The table below lists the substitution energy and distance to the site's neighbours of 12 point defects in crystals that contain calcium, all calculated with PET-MAD-S 1.6 in UPET.

```
crystal      crystal structure                      defect  substitution energy (eV)  mean distance to neighbours (Å)
CaSiGe                     R3m  As-doped, cell of 36 atoms                    −0.551                             2.57
Ca4In4SbAs3                R3m   P-doped, cell of 48 atoms                    −0.302                             2.96
CaSi                      Cmcm  Ge-doped, cell of 32 atoms                    −0.291                             2.52
CaMg2                 P6_3/mmc  La-doped, cell of 36 atoms                    −0.237                             3.67
CaNi2              cubic Laves  Cd-doped, cell of 24 atoms                     0.011                             2.92
CaPt2              cubic Laves  Sc-doped, cell of 24 atoms                     0.032                             3.17
Ca4Ag2PbBi                R-3m  Zn-doped, cell of 32 atoms                     0.223                             3.52
CaLi2              cubic Laves  La-doped, cell of 24 atoms                     0.423                             3.66
CaAl2Ni3                P6/mmm  Sr-doped, cell of 36 atoms                     0.525                             3.21
CaBe2Ge2                P4/nmm  Pb-doped, cell of 30 atoms                     1.195                             2.57
CaCuO2                  P4/mmm  Te-doped, cell of 32 atoms                     1.392                             2.01
CaMg7Si4                 P-43m  Bi-doped, cell of 24 atoms                     1.745                             2.86
```

Looking at the substitution energy, the two ends of the range are Bi-doped CaMg7Si4 at 1.745 eV and As-doped CaSiGe at −0.551 eV. For these crystals, the distance to the site's neighbours and the substitution energy seem to vary independently of each other. With nearly equal distance to the site's neighbours, 2.52 Å for Ge-doped CaSi and 2.57 Å for Pb-doped CaBe2Ge2, the two crystals still have a clearly different substitution energy, −0.291 eV and 1.195 eV. Only neutral defects are considered, and their energies assume that atoms are exchanged with the pure elements.